## Table: lattice parameter a, c-axis product of resistivity and mean free path and density of crystals of space group R-3m that contain copper

For 7 crystals of space group R-3m that contain copper, the lattice parameter a, c-axis product of resistivity and mean free path and density were calculated with PBEsol in Quantum ESPRESSO 7.5. The results are given below.

| crystal | a (Å) | c-axis product of resistivity and mean free path (×10⁻¹⁶ Ω m²) | density (g/cm³) |
|---|---|---|---|
| CuRh | 2.64 | 5.33 | 11.0 |
| Cu | 2.51 | 7.03 | 9.4 |
| NiCu3 | 2.49 | 10.15 | 9.4 |
| AlCu | 2.74 | 10.34 | 5.7 |
| NiCu | 2.47 | 10.82 | 9.4 |
| AlNiCu2 | 2.60 | 12.35 | 7.4 |
| AlCu2Pt | 2.72 | 19.05 | 11.0 |

Sorting by density does not produce any recognizable order in the c-axis product of resistivity and mean free path.